## Mean nearest-neighbour distance and bulk modulus of crystals of space group Immm that contain oxygen from calculation

Using PBEsol in VASP 6.6.1, we calculated the mean nearest-neighbour distance and bulk modulus of 14 crystals of space group Immm that contain oxygen, which the table below summarizes.

| crystal | mean nearest-neighbour distance (Å) | bulk modulus (GPa) |
|---|---|---|
| HfSi3O8 | 1.81 | 264 |
| SiGe3O8 | 1.83 | 245 |
| HfSiGe2O8 | 1.85 | 230 |
| SiGeSn2O8 | 1.86 | 225 |
| SiSn3O8 | 1.90 | 205 |
| WGe3O8 | 1.92 | 198 |
| Ti2GeSnO8 | 1.93 | 214 |
| LuTa2AlO8 | 1.96 | 199 |
| Li2TiO3 | 1.97 | 134 |
| Hf3GeO8 | 1.97 | 224 |
| Mg4CdO5 | 2.10 | 155 |
| Sr2CuO3 | 2.12 | 108 |
| Sr2PdO3 | 2.16 | 110 |
| Sr2PbO3 | 2.31 | 76 |

The highest bulk modulus in the set belongs to HfSi3O8, at 264 GPa, while Sr2PbO3 has the lowest bulk modulus, at 76 GPa. Crystals with a larger mean nearest-neighbour distance tend to have a lower bulk modulus. Compared with WGe3O8, Hf3GeO8 has a larger mean nearest-neighbour distance (1.97 Å against 1.92 Å) but a higher bulk modulus (224 GPa against 198 GPa), contrary to the trend. The mean bulk modulus is 98 GPa among the 3 crystals that contain strontium and 208 GPa among the rest.